# Band gaps of crystals of two elements

For 8 crystals of two elements the band gaps were computed with revPBE, using ABINIT, and the results are listed below. For the structures themselves, a relaxation with PBEsol was done first, and these calculations start from it. The mean atomic mass in the table is not a calculated result. It follows directly from the formula. Keep in mind that revPBE usually gives band gaps smaller than measured values.

```
crystal          band gap (eV)  mean atomic mass (u)
SiC (R3m)                1.864                  20.0
AlW2 (Fmmm)              0.000                 131.6
Si3N4 (P31c)             4.778                  20.0
SnO2 (Fd-3m)             1.669                  50.2
SiSn (I-4m2)             0.000                  73.4
ZrN (NiAs type)          0.000                  52.6
SiC (NiAs type)          0.000                  20.0
B6As (R-3m)              2.699                  20.0
```

The band gap and the mean atomic mass broadly run in opposite directions here. A larger band gap usually means a lower mean atomic mass, though not in every case. SnO2 and SiC (NiAs type) are a case where the trend breaks. Although SnO2 has the larger band gap, at 1.669 eV versus 0.000 eV, its mean atomic mass is higher, at 50.2 u versus 20.0 u.